## Debye temperature, shear modulus and volume per atom of crystals of two elements

Listed are 9 crystals of two elements with their Debye temperature, shear modulus and volume per atom, as calculated with MACE-MPA-0 in MACE 0.3.16.

```
crystal   structure  elastic Debye temperature (K)  shear modulus (GPa)  volume per atom (Å³)
Si2C          I-4m2                          703.6                72.09                 13.03
ZrNb           Cmmm                          209.5                21.53                 20.50
NbMo           Cmmm                          373.3                75.90                 16.79
Ta3Cu4       I4/mmm                          262.2                47.13                 14.72
In4Pd          Ccce                          102.2                 5.90                 24.49
NaCl      rock salt                          298.6                13.94                 23.31
SiGe3         P-4m2                          362.7                43.49                 22.44
CrSi2        I4/mmm                          772.9               144.65                 11.85
TiZn3    Cu3Au type                          409.7                62.51                 15.17
```

Of the crystals listed, In4Pd has the largest volume per atom (24.49 Å³) and CrSi2 the smallest volume per atom (11.85 Å³). In most cases the volume per atom is smaller where the shear modulus is higher. The tendency does not hold for NbMo and Ta3Cu4: the shear modulus of NbMo is higher (75.90 GPa against 47.13 GPa), while its volume per atom is larger (16.79 Å³ against 14.72 Å³).